**Films with (11-20) faces that contain silicon, computed ionisation energy, band gap and electron affinity**

This table covers 7 films with (11-20) faces that contain silicon. The columns give ionisation energy, band gap and electron affinity, calculated with PBEsol in CP2K 2026.2.

```
crystal          crystal structure             film  ionisation energy (eV)  band gap (eV)  electron affinity (eV)
SiGe(11-20)               wurtzite  3.9 Å, H-capped                   5.591          3.048                     2.5
Si(11-20)                 P6_3/mmc  7.6 Å, H-capped                   4.905          1.824                     3.1
SiGeSn2(11-20)                 R3m  4.3 Å, H-capped                   4.907          1.733                     3.2
Si2GeC(11-20)                  R3m            3.4 Å                   4.715          0.467                     4.2
CaAl2Si2(11-20)              P-3m1            8.3 Å                   4.158          0.394                     3.8
Si3PbC4(11-20)                P3m1            8.1 Å                   4.189          0.179                     4.0
HfSiC2(11-20)               P6_3mc            5.0 Å                   3.820          0.175                     3.6
```

A larger band gap mostly goes with a smaller electron affinity. Si2GeC(11-20) does not follow this. Its band gap is larger than that of HfSiC2(11-20), 0.467 eV against 0.175 eV. Yet its electron affinity is larger: 4.2 eV against 3.6 eV. The electron affinity is largest for Si2GeC(11-20) (4.2 eV) and smallest for SiGe(11-20) (2.5 eV). The crystals that contain carbon number 3. Their electron affinity is 3.9 eV on average, against 3.1 eV for the others.